On the maximum gap near the Fermi level and outward shift of the neighbours of point defects in crystals that contain bismuth

The table that follows gives calculated values of maximum gap near the Fermi level and outward shift of the neighbours for 13 point defects in crystals that contain bismuth. All calculations were run in VASP 6.6.1 with PBEsol.

```
crystal       crystal structure                                                              defect  max. gap near the Fermi level (eV)  mean outward shift of neighbours (Å)
ScBiSb2Te6                    –                   Te vacancy (site 2 of 6), sheet, cell of 19 atoms                               0.251                                 -0.09
BiSb3Te3Se3                   –           Se-on-Sb antisite (next to 3 Se), sheet, cell of 20 atoms                               0.421                                  0.15
BiFeO3                      R3c                                 Fe-on-Bi antisite, cell of 30 atoms                               0.485                                 -0.22
BiSb3Se6                      –            Bi-on-Sb antisite (site 1 of 3), sheet, cell of 20 atoms                               0.573                                  0.06
CaMg2Bi2                  P-3m1                                        Bi vacancy, cell of 29 atoms                               0.617                                 -0.12
BiSbTe2S                      –  Sb-on-Te antisite (next to 1 Bi and 2 Sb), sheet, cell of 20 atoms                               0.627                                 -0.08
BiSbTe2Se                     –           Te-on-Se antisite (next to 3 Sb), sheet, cell of 20 atoms                               0.671                                  0.03
BiSbTe3                       –                          Bi-on-Sb antisite, sheet, cell of 20 atoms                               0.848                                  0.06
Li2NbBiO6                   R-3                                        Li vacancy, cell of 39 atoms                               1.406                                  0.11
Ba2BiSbCl2O4               Amm2                          Ba vacancy (site 1 of 2), cell of 29 atoms                               1.510                                  0.14
CdBiClO2                      –                                 Cd vacancy, sheet, cell of 19 atoms                               2.292                                  0.34
BiSbO4                     C2/c                                 Sb-on-Bi antisite, cell of 36 atoms                               2.492                                 -0.02
AlBiO3                      R3c                                 Al-on-Bi antisite, cell of 40 atoms                               2.982                                 -0.25
```

No clear relation between maximum gap near the Fermi level and outward shift of the neighbours emerges from this table. The maximum gap near the Fermi level ranges from 0.251 eV for the Te vacancy in ScBiSb2Te6 to 2.982 eV for the Al-on-Bi antisite in AlBiO3.